Computed formation energies across crystals that contain lead

For 8 crystals that contain lead we calculated the formation energies with PBE in GPAW, and the results are in the table below. The mean atomic mass is not a calculated result. It follows directly from the formula.

```
crystal	formation energy (eV/atom)	mean atomic mass (u)
Ru2PbAs2H2O10 (C2/m)	-0.997	42
Li2InPb (I4/mmm)	-0.278	84
PbPSe3 (P2_1/c)	-0.325	95
ZnPb2S3 (P3m1)	-0.479	96
Ge4SnPb3 (P3m1)	0.208	129
PbTe (zinc blende)	-0.214	167
Ge7Sn2Pb3 (P3m1)	0.189	114
Si6SnPb9 (P3m1)	0.400	135
```

Si6SnPb9 comes out with the highest formation energy, at 0.400 eV/atom, while Ru2PbAs2H2O10 has the lowest formation energy, at -0.997 eV/atom. There is a rough trend that the mean atomic mass is higher where the formation energy is higher.

Li2InPb and ZnPb2S3 go the other way. Although the formation energy of Li2InPb (-0.278 eV/atom) is higher than that of ZnPb2S3 (-0.479 eV/atom), the mean atomic mass of Li2InPb (84 u) is lower than that of ZnPb2S3 (96 u). We see this again for Ge4SnPb3 compared with PbTe: the formation energy is 0.208 eV/atom for Ge4SnPb3 and -0.214 eV/atom for PbTe, so Ge4SnPb3 has the higher formation energy, but the mean atomic mass of Ge4SnPb3 is lower at 129 u versus 167 u. The 3 crystals that contain tin have a mean formation energy of 0.266 eV/atom, the others one of -0.459 eV/atom.